UPET calculations at the PET-MAD-S 1.6 level supplied the maximum shift of a host atom, defect formation energy and outward shift of the neighbours of the 8 point defects in crystals that contain silicon collected here.

| crystal | crystal structure | defect | max. shift of a host atom (Å) | defect formation energy (eV) | mean outward shift of neighbours (Å) |
|---|---|---|---|---|---|
| ZrTiSi2 | Pmn2_1 | Zr vacancy, cell of 31 atoms | 0.1 | 3.8 | −0.1 |
| SiGe | Cm | Ge vacancy (site 6 of 6), cell of 35 atoms | 0.4 | 3.3 | −0.3 |
| HfPtSi | Pnma | Si-on-Pt antisite, cell of 24 atoms | 0.2 | 2.2 | 0.0 |
| Si5GeC4 | Cm | C vacancy (site 4 of 4), cell of 29 atoms | 1.3 | 2.2 | −0.2 |
| Si11Sn | Cm | Si vacancy (site 11 of 11), cell of 35 atoms | 2.1 | 1.5 | −0.5 |
| Si2GeSn | R3m | Ge vacancy, cell of 27 atoms | 0.5 | 1.3 | −0.4 |
| Si2GeSnC2 | P3m1 | Ge-on-Si antisite (next to 4 C), cell of 24 atoms | 0.1 | 0.7 | 0.1 |
| Si3Ge4Sn | Pmm2 | Sn-on-Ge antisite (next to 2 Si and 2 Sn), cell of 32 atoms | 0.1 | 0.5 | 0.1 |

Sorting the table by maximum shift of a host atom reveals a broad trend: crystals with a larger maximum shift of a host atom mostly have a smaller outward shift of the neighbours. The rule does not hold for every pair. The Si-on-Pt antisite in HfPtSi has a larger maximum shift of a host atom than the Zr vacancy in ZrTiSi2 (0.2 Å against 0.1 Å), yet a larger outward shift of the neighbours (0.0 Å against −0.1 Å). Each defect is neutral, and any atom added or removed is taken from or given to the pure element.